Computed mean nearest-neighbour distance, density and formation energy for crystals of space group P-6

I ran PBEsol calculations in the unnamed code for 9 crystals of space group P-6, and the table below gives the mean nearest-neighbour distance, density and formation energy that came out of them.

| crystal | mean nearest-neighbour distance (Å) | density (g/cm³) | formation energy (eV/atom) |
|---|---|---|---|
| V3Al3N8 | 1.774 | 3.31 | -0.9203 |
| TaVN2 | 1.973 | 10.48 | -1.2643 |
| Ge3Sn3P2N6 | 1.973 | 4.90 | 0.2220 |
| TaNbC2 | 2.152 | 10.37 | -0.1127 |
| Hf3Sn3P5N3 | 2.213 | 5.66 | -0.2618 |
| V3Ga3As8 | 2.392 | 4.92 | 0.1267 |
| Ti6GaSiB | 2.479 | 5.00 | -0.5902 |
| Th3FePt2Pb3 | 2.890 | 14.18 | -0.5330 |
| Ba3Na3BiP2 | 3.156 | 4.58 | -0.7804 |

Of all the crystals in the table, Ba3Na3BiP2 has the largest mean nearest-neighbour distance, at 3.156 Å, while V3Al3N8 has the smallest, at 1.774 Å. As far as this table goes, the mean nearest-neighbour distance shows no clear dependence on the density.